We calculated mean nearest-neighbour distance and surface energy for 12 films that contain silicon with PBE in the unnamed plane-wave code, and the results are collected in the table below.

| crystal | crystal structure | film | mean nearest-neighbour distance (Å) | surface energy (J/m²) |
|---|---|---|---|---|
| TaSi2(0001) | P6_222 | 8.8 Å | 2.59 | 2.35 |
| TiSi(100) | Pnma | 6.5 Å | 2.45 | 2.29 |
| RuSi(001) | P2_13 | 21.3 Å | 2.40 | 2.10 |
| WSiGe(110) | I4mm | 9.3 Å | 2.56 | 1.92 |
| Co2NiSi6(10-10) | P-3m1 | 9.9 Å | 2.29 | 1.81 |
| ZrTiSi4(110) | F222 | 4.3 Å | 2.48 | 1.74 |
| NiPtSi2(100) | Pmn2_1 | 3.5 Å | 2.25 | 1.54 |
| PtSi2SnC2(010) | Imm2 | 6.5 Å | 1.97 | 1.38 |
| NiRu2Si6(100) | Immm | 3.9 Å | 2.33 | 1.21 |
| SiO2(110) | rutile | 12.0 Å | 1.74 | 1.01 |
| CaSi2(11-20) | R-3m | 7.8 Å | 2.53 | 0.89 |
| SrSi2(001) | P4_132 | 4.9 Å | 2.62 | 0.80 |

For surface energy, the range runs from 0.80 J/m² for SrSi2(001) up to 2.35 J/m² for TaSi2(0001). We could not find any clear link between mean nearest-neighbour distance and surface energy in these results. Close mean nearest-neighbour distance values do not guarantee close surface energy values. TaSi2(0001) and SrSi2(001) sit at 2.59 Å and 2.62 Å for mean nearest-neighbour distance, but at 2.35 J/m² and 0.80 J/m² for surface energy.